Crystals of two elements: elastic constant C44, basal-plane thermal expansion coefficient at 300 K, entropy at 298 K and elastic constant C13

Here is what I got for 9 crystals of two elements. The table lists their elastic constant C44, basal-plane thermal expansion coefficient at 300 K, entropy at 298 K and elastic constant C13, all calculated with PBEsol in VASP 6.6.1.

| crystal | structure | C44 (GPa) | basal-plane thermal expansion coefficient at 300 K (×10⁻⁶/K) | entropy at 298 K (J/(K·mol of atoms)) | C13 (GPa) |
|---|---|---|---|---|---|
| K3As | P6_3/mmc | 5.25 | 36.80 | 49.0 | 4.7 |
| Al2Cu | CdI2 type | 82.44 | 20.31 | 29.0 | 87.5 |
| AlCl3 | R-3c | 42.20 | 20.28 | 27.8 | 28.4 |
| RhBi | NiAs type | 65.92 | 12.10 | 43.2 | 96.7 |
| NbGa3 | I4/mmm | 87.95 | 10.62 | 32.3 | 58.1 |
| PtSn | NiAs type | 64.51 | 10.40 | 41.8 | 96.0 |
| CrSi2 | P6_222 | 160.18 | 8.14 | 17.4 | 111.8 |
| ZnTe | wurtzite | 19.54 | 7.88 | 41.1 | 27.4 |
| TaN | WC type | 255.24 | 4.22 | 16.9 | 161.9 |

As a rough trend, the entries with a higher elastic constant C13 also have a higher elastic constant C44. It doesn't hold for every pair. For RhBi I get an elastic constant C13 of 96.7 GPa and an elastic constant C44 of 65.92 GPa, for NbGa3 an elastic constant C13 of 58.1 GPa and an elastic constant C44 of 87.95 GPa, so RhBi has the higher elastic constant C13 but its elastic constant C44 is lower. Of all the entries, TaN comes out with the highest elastic constant C44 (255.24 GPa), while the lowest elastic constant C44 belongs to K3As (5.25 GPa).